Table of volume per atom, band gap and elastic constant C11, crystals that contain silicon

Listed here are 14 crystals that contain silicon together with their volume per atom, band gap and elastic constant C11, each calculated with vdW-DF-C09 in SIESTA 5.4.2.

| crystal | volume per atom (Å³) | band gap (eV) | C11 (GPa) |
|---|---|---|---|
| Sr3SiO (Pm-3m) | 24.860 | 0.00 | 118 |
| NaSr2SiI (P4mm) | 40.093 | 0.00 | 46 |
| Ni3Si (Cu3Au type) | 10.441 | 0.00 | 330 |
| Cd2Si (antifluorite) | 21.803 | 0.00 | 89 |
| MnAlCoSi (F-43m) | 11.072 | 0.00 | 351 |
| Fe3Si (Cu3Au type) | 11.108 | 0.00 | 269 |
| SiSn (zinc blende) | 27.637 | 0.45 | 88 |
| SiGe (zinc blende) | 21.876 | 0.62 | 132 |
| ZnSiN2 (R3m) | 10.562 | 0.71 | 317 |
| HfPtSi (half-Heusler) | 18.538 | 1.32 | 253 |
| CdMoSiO6 (P312) | 11.170 | 1.72 | 304 |
| Sr2SiO4 (I4/mmm) | 12.003 | 4.23 | 235 |
| SiO2 (I4_1/amd) | 8.760 | 5.76 | 493 |
| CaSiF6 (Fm-3m) | 15.258 | 7.35 | 188 |

On the whole, the volume per atom is smaller where the elastic constant C11 is higher, though the tendency is not strict. Sr3SiO and Cd2Si run against this tendency. Sr3SiO has the higher elastic constant C11 of the two (118 GPa against 89 GPa), yet its volume per atom is larger (24.860 Å³ against 21.803 Å³). SiO2 shows the highest elastic constant C11, 493 GPa, whereas NaSr2SiI shows the lowest, 46 GPa. The 3 crystals that contain strontium have a mean elastic constant C11 of 133 GPa, the remaining ones a mean of 256 GPa.